# Computed change in volume per atom and maximum gap near the Fermi level of point defects in crystals that contain aluminium

The calculations covered 6 point defects in crystals that contain aluminium. They were done in VASP with revTPSS. The table records the change in volume per atom and maximum gap near the Fermi level for each.

\begin{tabular}{lrrrr}
\hline
crystal & crystal structure & defect & change in volume (\%) & max. gap near the Fermi level (eV) \\
\hline
AlAgO2 & P6\_3/mmc & 25\% As & 5.7 & 0.842 \\
Al5InSb6 & C222 & Hg-doped, cell of 24 atoms & 0.9 & 0.907 \\
Al3Ga3AsP5 & P1 & Pb-doped, cell of 36 atoms & 2.5 & 1.059 \\
Al5AsP4 & R3m & 6.67\% Ge & 0.1 & 1.101 \\
Al3Ga2As3P2 & Cm & 16.7\% Si & -1.0 & 1.307 \\
AlBN2 & C222 & C-doped, +3\% biaxial strain in the (110) plane, cell of 32 atoms & 0.8 & 1.642 \\
\hline
\end{tabular}

The change in volume per atom was largest for AlAgO2 with 25% As (5.7 %) and smallest for Al3Ga2As3P2 with 16.7% Si (-1.0 %). Maximum gap near the Fermi level and change in volume per atom tended to move in opposite directions. A larger maximum gap near the Fermi level usually came with a smaller change in volume per atom. An exception appeared with Pb-doped Al3Ga3AsP5. Its maximum gap near the Fermi level of 1.059 eV exceeded the 0.907 eV of Hg-doped Al5InSb6. Its change in volume per atom of 2.5 % was nonetheless larger than that of Hg-doped Al5InSb6, which was 0.9 %.